Calculated values of the density, formation energy and mean nearest-neighbour distance are presented for 11 crystals of space group C2/m that contain phosphorus. The calculations were carried out with SIESTA at the PBE level. Values of the mean atomic mass are derived from the formula rather than from the calculations.

```json
[
  {"crystal": "Cu2P2O7", "density (g/cm³)": 3.980, "formation energy (eV/atom)": -1.417, "mean nearest-neighbour distance (Å)": 1.6286, "mean atomic mass (u)": 27},
  {"crystal": "Au2P3", "density (g/cm³)": 8.231, "formation energy (eV/atom)": -0.068, "mean nearest-neighbour distance (Å)": 2.2892, "mean atomic mass (u)": 97},
  {"crystal": "Sb4PClO4", "density (g/cm³)": 5.644, "formation energy (eV/atom)": -0.815, "mean nearest-neighbour distance (Å)": 2.3328, "mean atomic mass (u)": 62},
  {"crystal": "Al2P3", "density (g/cm³)": 2.469, "formation energy (eV/atom)": 0.041, "mean nearest-neighbour distance (Å)": 2.3427, "mean atomic mass (u)": 29},
  {"crystal": "Hg2P3", "density (g/cm³)": 6.947, "formation energy (eV/atom)": 0.045, "mean nearest-neighbour distance (Å)": 2.4279, "mean atomic mass (u)": 99},
  {"crystal": "Bi4PClO4", "density (g/cm³)": 8.131, "formation energy (eV/atom)": -0.891, "mean nearest-neighbour distance (Å)": 2.4521, "mean atomic mass (u)": 97},
  {"crystal": "LaPb2PS6", "density (g/cm³)": 5.321, "formation energy (eV/atom)": -0.705, "mean nearest-neighbour distance (Å)": 2.4727, "mean atomic mass (u)": 78},
  {"crystal": "Pb2AsPS6", "density (g/cm³)": 5.399, "formation energy (eV/atom)": -0.196, "mean nearest-neighbour distance (Å)": 2.4813, "mean atomic mass (u)": 71},
  {"crystal": "Pb2BiPS6", "density (g/cm³)": 5.879, "formation energy (eV/atom)": -0.268, "mean nearest-neighbour distance (Å)": 2.4878, "mean atomic mass (u)": 85},
  {"crystal": "Ta3Nb4P7", "density (g/cm³)": 8.288, "formation energy (eV/atom)": -0.620, "mean nearest-neighbour distance (Å)": 2.4882, "mean atomic mass (u)": 81},
  {"crystal": "Mg6SbAsP2", "density (g/cm³)": 2.768, "formation energy (eV/atom)": -0.391, "mean nearest-neighbour distance (Å)": 2.6409, "mean atomic mass (u)": 40}
]
```

On the whole, the data show a positive tendency, with a higher mean atomic mass mostly found alongside a higher density. Comparing Ta3Nb4P7 with Hg2P3 illustrates a departure from the trend. With a density of 8.288 g/cm³ against 6.947 g/cm³, Ta3Nb4P7 might be expected to follow the pattern, yet its mean atomic mass of 81 u is lower than the 99 u found for Hg2P3. The atoms of Hg2P3 take up more room than those of Ta3Nb4P7 (23.620 Å³ against 16.190 Å³ per atom), and this accounts for its lower density in spite of their greater mass. A second counter-example is provided by Sb4PClO4 and LaPb2PS6, where Sb4PClO4 has the higher density (5.644 g/cm³ and 5.321 g/cm³, respectively) but its mean atomic mass is lower (62 u and 78 u, respectively). Despite having heavier atoms, LaPb2PS6 is less dense than Sb4PClO4. This is explained by the volume per atom, which is 24.237 Å³ for LaPb2PS6 and 18.167 Å³ for Sb4PClO4. Ta3Nb4P7 shows the highest density of the set (8.288 g/cm³). At the other end lies Al2P3, with 2.469 g/cm³.

PBE generally yields volumes slightly larger than measured, and hence densities that are slightly too low.